This table holds calculated values of the lattice thermal conductivity at 300 K, elastic constant C11, bulk modulus and mean nearest-neighbour distance for 6 crystals that contain scandium. All calculations used PET-OMAD-S and were run in UPET 0.3.1.

```
crystal,structure,lattice thermal conductivity at 300 K (W/(m K)),C11 (GPa),bulk modulus (GPa),mean nearest-neighbour distance (Å)
ScPdSb,half-Heusler,13,145.9,101.2,2.72
ScNiSb,half-Heusler,13,197.1,108.2,2.61
YScInN3,P3m1,8,335.3,176.3,2.31
Sc2GaInN4,R-3m,7,361.8,197.0,2.21
Sc3AlInN5,R3m,9,385.8,200.1,2.20
ScAlN2,P-4m2,95,288.5,166.8,1.97
```

The highest bulk modulus belongs to Sc3AlInN5, at 200.1 GPa. The lowest belongs to ScPdSb, at 101.2 GPa. Sorted by the bulk modulus, the crystals stand in exactly the same order as sorted by the elastic constant C11, without exception. Splitting the table helps here: 3 crystals contain indium, with a mean bulk modulus of 191.1 GPa, while the other crystals average 125.4 GPa.